## Crystals of space group Amm2 that contain boron: bulk modulus, formation energy and shear modulus

Using SevenNet with SevenNet-0, we calculated the bulk modulus, formation energy and shear modulus of 9 crystals of space group Amm2 that contain boron. Here are the numbers. The mean atomic mass needs no calculation of this kind, since the formula fixes it.

| crystal | bulk modulus (GPa) | formation energy (eV/atom) | shear modulus (GPa) | mean atomic mass (u) |
|---|---|---|---|---|
| VMnAlB2 | 212.78 | -0.61 | 58.2 | 30.9 |
| MnFeB2 | 230.76 | -0.42 | 88.5 | 33.1 |
| MnFe2Ni3B6 | 218.54 | -0.31 | 61.1 | 34.0 |
| FeCoB2 | 275.67 | -0.41 | 92.9 | 34.1 |
| Al2GaBAs3N | 75.95 | -0.29 | 30.6 | 46.7 |
| La2BC3 | 88.09 | -0.16 | 27.9 | 54.1 |
| Al2GaBSb3N | 53.93 | -0.04 | 16.2 | 64.2 |
| Hf3Co2RuB3 | 210.92 | -0.70 | 66.1 | 87.4 |
| Hf3CoRu2B3 | 219.06 | -0.72 | 68.5 | 92.1 |

For the bulk modulus, the range runs from 53.93 GPa for Al2GaBSb3N up to 275.67 GPa for FeCoB2. There is a tendency for a higher shear modulus to come with a higher bulk modulus, with some exceptions. The trend does not hold for Al2GaBAs3N and La2BC3. The shear modulus is 30.6 GPa for Al2GaBAs3N and 27.9 GPa for La2BC3, while the bulk modulus is 75.95 GPa for Al2GaBAs3N, which is lower than the 88.09 GPa of La2BC3. On average, the bulk modulus is 241.66 GPa for the 3 crystals that contain iron and 143.46 GPa for all others.